**Crystals of three elements: effective hole mass and volume per atom**

Listed here are 13 crystals of three elements together with their effective hole mass and volume per atom, each obtained from an r2SCAN calculation in GPAW.

```
crystal          structure  hole mass (mₑ)  volume per atom (Å³)
NaCoO2                R-3m            4.20                 9.362
Cs2TeBr6             Fm-3m            1.72                37.600
Li6BiSb             P4/mmm            0.27                18.314
HfSiC2              Pmc2_1            0.44                12.764
YTaO4                P-4m2            1.38                11.377
CsMgI3            P6_3/mmc            1.00                42.135
Ca2ZnP2             I4/mmm            0.43                25.980
GaAuS2               I-42d            0.19                21.427
In3AsP2               Imm2            0.12                26.519
Ga3AlAs4              P3m1            0.18                22.911
AlIn2P3              I-4m2            0.24                23.817
CsSnP               P6_3mc            0.48                33.825
CsCaBr3   cubic perovskite            1.40                37.307
```

Whatever the effective hole mass, the volume per atom varies without any evident dependence on it in this set. The crystals YTaO4 and CsCaBr3 have nearly the same effective hole mass, 1.38 mₑ and 1.40 mₑ, but their volume per atom differs clearly, at 11.377 Å³ and 37.307 Å³.